The defect formation energy and outward shift of the neighbours reported here for 8 point defects in crystals that contain sulfur are calculated values. They were obtained with SevenNet, using SevenNet-0.

| crystal | crystal structure | defect | defect formation energy (eV) | mean outward shift of neighbours (Å) |
|---|---|---|---|---|
| Hg6Te3Se2S | P3m1 | Se vacancy (site 1 of 2), cell of 35 atoms | 1.1 | -0.22 |
| CaSO4 | Cmcm | O vacancy (site 2 of 2), cell of 35 atoms | 3.0 | -0.21 |
| CoSbS | Pmn2_1 | S-on-Sb antisite, cell of 24 atoms | 0.1 | -0.21 |
| Ga2Te2S | Cc | Ga vacancy (next to 2 S and 2 Te), cell of 39 atoms | 1.3 | -0.11 |
| BiSbTe2S | – | Sb-on-Te antisite (next to 1 Bi and 2 Sb), sheet, cell of 20 atoms | 0.8 | -0.05 |
| KPt2S3 | R-3m | K vacancy, cell of 23 atoms | 1.9 | -0.02 |
| CdPbSeS | R3m | S-on-Pb antisite, cell of 28 atoms | 1.7 | -0.02 |
| PbS | rock salt | Pb vacancy, cell of 31 atoms | 0.4 | 0.06 |

The outward shift of the neighbours ranges from -0.22 Å for the Se vacancy in Hg6Te3Se2S to 0.06 Å for the Pb vacancy in PbS. No clear relation between the defect formation energy and the outward shift of the neighbours is apparent in this table.